Given below are layer spacing and electron affinity of 6 sheets that contain silicon, as calculated with HSE06+D3 using VASP.

\begin{tabular}{lrrr}
\hline
crystal & form & layer spacing (Å) & electron affinity (eV) \\
\hline
Al2Si4O11 & 2 layers & 9.368 & 1.9 \\
SiBiTe3 & 2 layers & 7.359 & 3.8 \\
ScSiTe3 & 2 layers & 7.319 & 4.5 \\
SiSbTe3 & 4 layers & 7.278 & 3.9 \\
SiS & 4 layers & 7.009 & 4.5 \\
SiS2 & parallel, S over S & 6.437 & 4.8 \\
\hline
\end{tabular}

At 4.8 eV, the electron affinity of SiS2 is the largest in the table. The smallest is that of Al2Si4O11, at 1.9 eV. A larger electron affinity mostly goes with a smaller layer spacing here. The trend is not followed by ScSiTe3 and SiSbTe3. The electron affinity of ScSiTe3 is larger (4.5 eV, against 3.9 eV for SiSbTe3), while the layer spacing of ScSiTe3, at 7.319 Å, is larger than the 7.278 Å of SiSbTe3.